# Crystals of space group I-42m that contain nitrogen: bulk modulus, lattice parameter a and shear modulus

Here 11 crystals of space group I-42m that contain nitrogen appear with their bulk modulus, lattice parameter a and shear modulus, each computed with PET-OMat-S using UPET 0.3.1.

```
crystal      bulk modulus (GPa)  a (Å)  shear modulus (GPa)
Al2GaBN4                  214.7   4.27                145.4
BeAl2SiN4                 203.7   4.25                141.4
ZnGa2SnN4                 145.9   4.67                 84.1
Al2Ga2PN3                 137.6   4.75                 82.3
AlFe6PN2                  162.5   5.15                 75.8
AlFe6AsN2                 131.9   5.25                 69.5
Al4Ga4P3N5                123.7   4.88                 68.2
HfZnGa2N4                 152.1   4.63                 65.8
AlGaIn10N12               126.8   4.95                 60.9
Al2Ga2P3N                  93.0   5.25                 57.0
K2Li2HfTiN4                61.3   5.19                 20.6
```

The table shows a tendency for the bulk modulus to decrease as the lattice parameter a increases. AlFe6PN2 and Al2Ga2PN3 go against this tendency: AlFe6PN2 has the larger lattice parameter a (5.15 Å against 4.75 Å), yet its bulk modulus is higher (162.5 GPa against 137.6 GPa). Such calculations leave open whether all these crystals can be made, and several of them exist only as calculated structures.